The table below lists the substitution energy, distance to the site's neighbours and density of states near the Fermi level of 7 point defects in crystals that contain hafnium. I calculated all values with PBEsol in VASP 6.6.1.

| crystal | crystal structure | defect | substitution energy (eV) | mean distance to neighbours (Å) | DOS within 0.4 eV of the Fermi level (states/eV per atom) |
|---|---|---|---|---|---|
| HfTi2N3 | I4/mmm | B-doped, cell of 30 atoms | 3.355 | 2.20 | 0.4 |
| ZrHfN2 | P4/mmm | V-doped, cell of 32 atoms | 2.032 | 2.25 | 0.3 |
| HfNi2Si2 | I4/mmm | Al-doped, cell of 25 atoms | 1.077 | 2.40 | 0.4 |
| HfIr3 | Cu3Au type | Sc-doped, cell of 32 atoms | 0.874 | 2.77 | 0.8 |
| Hf4CN3 | Pm-3m | Ti-doped, cell of 32 atoms | 0.383 | 2.24 | 0.3 |
| HfAl2 | P6_3/mmc | Sc-doped, cell of 36 atoms | -0.021 | 3.11 | 0.4 |
| HfV2 | cubic Laves | Ta-doped, cell of 24 atoms | -0.374 | 2.98 | 1.9 |

Of all the crystals here, B-doped HfTi2N3 has the highest substitution energy (3.355 eV), while Ta-doped HfV2 has the lowest (-0.374 eV). On the whole, the substitution energy is lower where the distance to the site's neighbours is larger, though not in every case.

The tendency does not hold for Al-doped HfNi2Si2 and Ti-doped Hf4CN3. The distance to the site's neighbours of Al-doped HfNi2Si2 is 2.40 Å and that of Ti-doped Hf4CN3 is 2.24 Å, but the substitution energy of Al-doped HfNi2Si2, 1.077 eV, is higher than the 0.383 eV of Ti-doped Hf4CN3. A similar distance to the site's neighbours does not guarantee a similar substitution energy. V-doped ZrHfN2 has 2.25 Å and Ti-doped Hf4CN3 has 2.24 Å, but their substitution energies are 2.032 eV and 0.383 eV. Of the crystals in the table, 3 contain nitrogen. Their mean substitution energy is 1.923 eV, while the others average 0.389 eV. I treat the defects as neutral and give their energies for exchange of atoms with the pure elements.